# The maximum gap near the Fermi level and defect formation energy of hydrogen interstitials in crystals that contain carbon

Using Quantum ESPRESSO 7.5 at the PBEsol level, we calculated the maximum gap near the Fermi level and defect formation energy of 9 hydrogen interstitials in crystals that contain carbon. The table summarizes the results.

| crystal | crystal structure | defect | max. gap near the Fermi level (eV) | defect formation energy (eV) |
|---|---|---|---|---|
| MgH4C4O4 | C2 | H interstitial, cell of 27 atoms | 3.707 | 2.146 |
| LiC | Immm | H interstitial, −1.2% biaxial strain in the (001) plane, cell of 33 atoms | 2.167 | 1.107 |
| SiC | zinc blende | H interstitial, cell of 55 atoms | 1.209 | 2.291 |
| Si5SnC6 | P3m1 | H interstitial, cell of 49 atoms | 1.038 | 1.889 |
| HfSiC2 | P6_3mc | H interstitial, +0.8% biaxial strain in the (0001) plane, cell of 33 atoms | 0.978 | 0.781 |
| Ga2CS | R3m | H interstitial, cell of 29 atoms | 0.940 | 0.544 |
| ScAlCO | P6_3mc | H interstitial, cell of 33 atoms | 0.924 | 0.889 |
| Mg3TeC | Pm-3m | H interstitial, cell of 36 atoms | 0.732 | 0.550 |
| ScAlTeC | R3m | H interstitial, cell of 29 atoms | 0.453 | -0.452 |

The largest maximum gap near the Fermi level belongs to the H interstitial in MgH4C4O4 (3.707 eV), the smallest to the H interstitial in ScAlTeC (0.453 eV). Crystals with a larger maximum gap near the Fermi level tend to have a higher defect formation energy as well. Compared with the H interstitial in SiC, the H interstitial in MgH4C4O4 has a larger maximum gap near the Fermi level, 3.707 eV against 1.209 eV, and nevertheless a lower defect formation energy, 2.146 eV against 2.291 eV.